Distance to the site's neighbours and change in volume per atom for a set of nitrogen-doped crystals that contain carbon

Calculations with VASP at the PBE level furnish the distance to the site's neighbours and change in volume per atom of the 12 nitrogen-doped crystals that contain carbon collected in the following table.

```
crystal	crystal structure	defect	mean distance to neighbours (Å)	change in volume (%)
Si4GeC3	P-43m	N-doped, cell of 32 atoms	1.94	-5.807
GeSn4C3	P-43m	N-doped, cell of 32 atoms	2.25	-4.199
SiC4	R3m	N-doped, cell of 40 atoms	1.81	-0.833
MoSiC2	P6_3mc	N-doped, cell of 32 atoms	2.00	-0.554
NbWMoC3	P3m1	N-doped, cell of 24 atoms	2.23	-0.464
Si3SnC4	P-43m	N-doped, cell of 32 atoms	2.01	-0.453
SiC	wurtzite	N-doped, cell of 36 atoms	1.92	-0.349
Nb2C	CdI2 type	N-doped, cell of 27 atoms	2.19	-0.309
GeC	zinc blende	N-doped, cell of 32 atoms	2.04	-0.199
HfC	I4/mmm	N-doped, −0.8% biaxial strain in the (001) plane, cell of 32 atoms	2.32	-0.173
C	diamond	N-doped, cell of 54 atoms	1.60	0.365
Rb2PtC2	P-3m1	N-doped, cell of 30 atoms	1.22	0.378
```

The distance to the site's neighbours is largest for N-doped HfC, with 2.32 Å, and smallest for N-doped Rb2PtC2, with 1.22 Å. One looks in vain here for a systematic link between the change in volume per atom and the distance to the site's neighbours.